Included here are 6 crystals that contain sodium, each with its effective hole mass and mean nearest-neighbour distance. The calculations were carried out in VASP 6.6.1 at the mBEEF level.

```
crystal     structure  hole mass (mₑ)  mean nearest-neighbour distance (Å)
BaNa2SiTe4      I-42m            0.82                               2.7898
NaLi2As       Heusler            0.34                               2.7466
NaLi2P        Heusler            0.42                               2.6655
BaNa2SiSe4      I-42m            1.13                               2.5571
BaNa2SiS4       I-42m            1.42                               2.4220
NaGaSnS4          I-4            1.00                               2.3671
```

As a rule, though not without exception, a larger effective hole mass is accompanied by a smaller mean nearest-neighbour distance in this set. One counter-example is BaNa2SiTe4, whose effective hole mass of 0.82 mₑ is larger than the 0.34 mₑ of NaLi2As. Even so, its mean nearest-neighbour distance is larger, at 2.7898 Å compared with 2.7466 Å. The entries BaNa2SiS4 2.4220 Å, BaNa2SiSe4 2.5571 Å, BaNa2SiTe4 2.7898 Å differ in a single element, taken from successive rows of one group. Going down the group, the mean nearest-neighbour distance increases each time.